Calculated volume per atom and density of crystals that contain selenium

Using VASP with PBE, the volume per atom and density were computed for 10 crystals that contain selenium. The table below summarises the results. The mean atomic mass was determined from the chemical formula and not from the calculations. PBE usually gives volumes slightly larger than measured, and hence densities slightly too low.

```
crystal,structure,mean atomic mass (u),volume per atom (Å³),density (g/cm³)
Si2Sb5Se,P6/mmm,92.99,27.9,5.53
Sn4Se,F-43m,110.76,33.4,5.51
MgCdSe2,P-3m1,73.66,22.4,5.45
Cd2Se5,P-3m1,88.52,28.1,5.22
InSe5,P4/mmm,84.95,28.1,5.01
ZnBe2Se3,Cc,53.39,19.4,4.57
ZnSeS,Pmmm,58.80,22.8,4.29
Sc2Si3Se,P6/mmm,42.19,18.8,3.72
Be2Se,Pnnm,32.33,15.7,3.43
Mg4Se,I4/mmm,35.24,25.5,2.30
```

The volume per atom ranged from 15.7 Å³ for Be2Se to 33.4 Å³ for Sn4Se. A larger volume per atom was usually found in the crystals whose mean atomic mass was higher. One exception was MgCdSe2, whose mean atomic mass of 73.66 u was higher than the 35.24 u of Mg4Se, while its volume per atom, 22.4 Å³, was smaller than that of Mg4Se, 25.5 Å³.